Listed below are the calculated surface energy and mean nearest-neighbour distance of 12 films that contain boron. All values come from SevenNet-l3i5 calculations carried out in SevenNet.

```json
[
  {"crystal": "CrWB2(010)", "crystal structure": "Amm2", "film": "9.1 Å", "surface energy (J/m²)": 3.449, "mean nearest-neighbour distance (Å)": 1.9864},
  {"crystal": "FeNi3B2(110)", "crystal structure": "Fmm2", "film": "7.3 Å", "surface energy (J/m²)": 2.458, "mean nearest-neighbour distance (Å)": 2.0149},
  {"crystal": "FeB4(001)", "crystal structure": "Pnnm", "film": "6.0 Å", "surface energy (J/m²)": 3.115, "mean nearest-neighbour distance (Å)": 1.7755},
  {"crystal": "TiB(001)", "crystal structure": "Pnma", "film": "6.7 Å", "surface energy (J/m²)": 2.957, "mean nearest-neighbour distance (Å)": 2.0081},
  {"crystal": "CoNiB2(001)", "crystal structure": "P2_1/m", "film": "16.0 Å", "surface energy (J/m²)": 2.017, "mean nearest-neighbour distance (Å)": 1.9519},
  {"crystal": "Th3B2C3(110)", "crystal structure": "P2/m", "film": "13.0 Å", "surface energy (J/m²)": 0.871, "mean nearest-neighbour distance (Å)": 2.0185},
  {"crystal": "Co3B(100)", "crystal structure": "Pnma", "film": "7.6 Å", "surface energy (J/m²)": 2.683, "mean nearest-neighbour distance (Å)": 2.0260},
  {"crystal": "MgFeB4(11-20)", "crystal structure": "P6/mmm", "film": "6.0 Å", "surface energy (J/m²)": 1.567, "mean nearest-neighbour distance (Å)": 1.8910},
  {"crystal": "Fe4B3(001)", "crystal structure": "C2/c", "film": "3.7 Å", "surface energy (J/m²)": 3.235, "mean nearest-neighbour distance (Å)": 1.9306},
  {"crystal": "TiFeB2(110)", "crystal structure": "Pmn2_1", "film": "8.0 Å", "surface energy (J/m²)": 2.501, "mean nearest-neighbour distance (Å)": 1.9425},
  {"crystal": "AlB3N4(11-20)", "crystal structure": "P3m1", "film": "5.4 Å", "surface energy (J/m²)": -0.337, "mean nearest-neighbour distance (Å)": 1.4726},
  {"crystal": "CoNiB(110)", "crystal structure": "Fmmm", "film": "5.3 Å", "surface energy (J/m²)": 2.547, "mean nearest-neighbour distance (Å)": 2.0084}
]
```

The surface energy ranges from -0.337 J/m² for AlB3N4(11-20) to 3.449 J/m² for CrWB2(010). Knowing the surface energy of a crystal in this table gives no clear indication of its mean nearest-neighbour distance.